# Values of Poisson's ratio, elastic constant C33, mean nearest-neighbour distance and density for crystals that contain platinum

Here you'll find 8 crystals that contain platinum. For each, the Poisson's ratio, elastic constant C33, mean nearest-neighbour distance and density were calculated with PBEsol in VASP.

| crystal | structure | Poisson's ratio | C33 (GPa) | mean nearest-neighbour distance (Å) | density (g/cm³) |
|---|---|---|---|---|---|
| YZnPt | I4mm | 0.380 | 143.9 | 2.798 | 10.40 |
| AgPt | P-3m1 | 0.355 | 293.4 | 2.768 | 16.07 |
| Pt2WMo | P4/mmm | 0.281 | 503.6 | 2.708 | 18.52 |
| TiNbPtRu | P4mm | 0.347 | 338.6 | 2.640 | 11.92 |
| AlPt3 | I4/mcm | 0.342 | 333.7 | 2.618 | 17.47 |
| Cu2PtRh | I4/mmm | 0.366 | 234.6 | 2.607 | 13.63 |
| LiPt2S3 | R-3m | 0.366 | 53.6 | 2.415 | 7.34 |
| Pt3N | P6_322 | 0.449 | 302.0 | 2.114 | 18.51 |

The Poisson's ratio ranges from 0.281 for Pt2WMo up to 0.449 for Pt3N. In most cases, the crystals with a higher Poisson's ratio show a lower elastic constant C33. Pt3N doesn't follow this tendency: its Poisson's ratio is higher than that of LiPt2S3 (0.449 against 0.366), yet its elastic constant C33 is higher (302.0 GPa against 53.6 GPa).